### Films that contain antimony: mean nearest-neighbour distance and ionisation energy

Listed here are 8 films that contain antimony with their mean nearest-neighbour distance and ionisation energy. The values come from calculations with PBEsol, run in the unnamed plane-wave code.

| crystal | crystal structure | film | mean nearest-neighbour distance (Å) | ionisation energy (eV) |
|---|---|---|---|---|
| AlInSbN(11-20) | P3m1 | 3.9 Å | 2.065 | 5.15 |
| Al4SbP3(11-20) | R3m | 8.0 Å | 2.377 | 5.21 |
| Al3Ga2SbAs4(11-20) | R3m | 6.1 Å | 2.464 | 5.13 |
| Ga2SbAs(11-20) | R3m | 10.4 Å | 2.491 | 4.68 |
| GaInSbAs(11-20) | R3m | 6.5 Å | 2.570 | 4.80 |
| Li4CuAuSb2(11-20) | R3m | 4.5 Å | 2.592 | 3.09 |
| Sb4Te3Se3(010) | C2/m | 8.3 Å | 2.673 | 4.93 |
| Sr2MgSb2(100) | Cmc2_1 | 4.7 Å | 2.942 | 3.74 |

Sr2MgSb2(100) shows the largest mean nearest-neighbour distance in the table (2.942 Å), while AlInSbN(11-20) shows the smallest (2.065 Å). In most cases, a crystal whose ionisation energy is higher has a smaller mean nearest-neighbour distance. Compared with Ga2SbAs(11-20), Sb4Te3Se3(010) has a higher ionisation energy, 4.93 eV against 4.68 eV. Even so, its mean nearest-neighbour distance of 2.673 Å is larger than that of Ga2SbAs(11-20), 2.491 Å.